Listed below are 6 films with (11-20) faces with their density of states near the Fermi level and work function, as computed with LDA in SIESTA. The structures used here had been relaxed previously with a separate method, PBE.

| crystal | crystal structure | film | DOS within 0.2 eV of the Fermi level (states/eV per atom) | work function (eV) |
|---|---|---|---|---|
| TiWC(11-20) | P3m1 | 7.5 Å | 0.81 | 3.44 |
| MoP(11-20) | WC type | 6.5 Å | 0.78 | 4.64 |
| NbN(11-20) | WC type | 5.9 Å | 0.63 | 3.88 |
| Al7Cu(11-20) | R-3m | 4.3 Å | 0.40 | 4.18 |
| InAgAu3(11-20) | P3m1 | 9.2 Å | 0.34 | 4.92 |
| CoNi2PtSi6Ge2(11-20) | – | 8 Å, Pt at the surface | 0.21 | 4.85 |

The density of states near the Fermi level ranges from 0.21 states/eV per atom for CoNi2PtSi6Ge2(11-20) to 0.81 states/eV per atom for TiWC(11-20). The table shows a tendency for the density of states near the Fermi level and the work function to vary in opposite directions. Contrary to this tendency, the work function of MoP(11-20) (4.64 eV) is larger than that of NbN(11-20) (3.88 eV), even though the density of states near the Fermi level of MoP(11-20) (0.78 states/eV per atom) is higher than that of NbN(11-20) (0.63 states/eV per atom).